For 7 crystals that contain carbon I calculated the mean nearest-neighbour distance, formation energy and density with HSE06, running the calculations in VASP 6.6.1. The table lists the results.

```
crystal	structure	mean nearest-neighbour distance (Å)	formation energy (eV/atom)	density (g/cm³)
TiTa3C4	Pm-3m	2.2076	-0.85	12.3
AlIn2Si3C3N3	P31m	1.8753	-0.37	4.9
Si6Ge5C	P31m	2.1838	0.10	4.0
MgZn3C4N8	C2	1.4179	-0.25	2.9
MgZnC2N4	I2_12_12_1	1.4218	-0.37	2.6
ZnP2C	I-42d	1.8186	0.50	2.3
Na4P3C4N	Pmm2	1.8676	0.43	1.6
```

Of all the crystals here, TiTa3C4 has the highest density (12.3 g/cm³) and Na4P3C4N the lowest density (1.6 g/cm³). On the whole, a higher density goes with a lower formation energy in this table.

Compare Si6Ge5C with MgZnC2N4. With 4.0 g/cm³ against 2.6 g/cm³, Si6Ge5C has a higher density, yet its formation energy of 0.10 eV/atom is higher than the -0.37 eV/atom of MgZnC2N4. The 4 crystals that contain nitrogen have a mean density of 3.0 g/cm³, the others one of 6.2 g/cm³. Not every crystal here is known to be makeable. The calculations do not settle this, and some of the structures exist only on paper.